Crystals of three elements: net spin moment per atom and density of states at the Fermi level

The table below gathers 6 crystals of three elements and gives their net spin moment per atom and density of states at the Fermi level, all calculated with PBE in the unnamed plane-wave code.

| crystal | net moment per atom (μB) | DOS at the Fermi level (states/eV per atom) |
|---|---|---|
| Mn2Fe2Ni (Fmm2) | 1.409 | 1.20 |
| FeCoPd2 (P4/mmm) | 1.387 | 0.80 |
| Mn3CrTe4 (C2/m) | 0.108 | 0.46 |
| RuPbO3 (cubic perovskite) | 0.367 | 0.46 |
| FeCoNi2 (P4/mmm) | 1.406 | 0.76 |
| Mg4CuO5 (I4/m) | 0.099 | 0.48 |

The net spin moment per atom spans a range from 0.099 μB for Mg4CuO5 up to 1.409 μB for Mn2Fe2Ni. As a rule, crystals with a higher density of states at the Fermi level here also have a larger net spin moment per atom, though the pattern is not without exceptions. Not every crystal follows suit. Although Mg4CuO5 exceeds RuPbO3 in density of states at the Fermi level, with 0.48 states/eV per atom against 0.46 states/eV per atom, its net spin moment per atom of 0.099 μB is smaller than that of RuPbO3, which is 0.367 μB. Averaged over the 3 crystals that contain iron, the net spin moment per atom comes to 1.401 μB. The remaining crystals average 0.191 μB.